The following table holds calculated Debye temperature, formation energy and mean nearest-neighbour distance for 11 crystals that contain antimony. The calculations used PBEsol and were run in VASP 6.6.1.

```
crystal,structure,elastic Debye temperature (K),formation energy (eV/atom),mean nearest-neighbour distance (Å)
Ga2In3Sb2As3,R3m,233.70,-0.14,2.5972
Cd3Sb2,Pn-3m,93.05,0.15,2.9035
Al2GaBSb4,Pmm2,286.12,0.13,2.5415
AlIn3Sb2P2,Cmm2,251.45,-0.13,2.5449
In7Sb2As4P,R3m,221.11,-0.13,2.6434
BiSb7,R3m,197.15,0.01,2.9367
B4SbAs3,P-43m,604.82,0.12,2.1073
CdSnSb2,P3m1,142.65,0.06,2.7857
In4SbAs3,Pmm2,222.00,-0.15,2.6605
NaSrSb,half-Heusler,197.54,-0.77,3.2767
Al3GaSb3As,R3m,291.46,-0.16,2.5597
```

No crystal here exceeds B4SbAs3 in Debye temperature, and none falls below Cd3Sb2. In most cases, where the mean nearest-neighbour distance is larger, the Debye temperature is lower. Compare NaSrSb and Cd3Sb2: the first has the larger mean nearest-neighbour distance, 3.2767 Å against 2.9035 Å, but its Debye temperature is higher, 197.54 K against 93.05 K. The mean Debye temperature is 314.62 K for the 5 crystals that contain arsenic and 194.66 K for the others.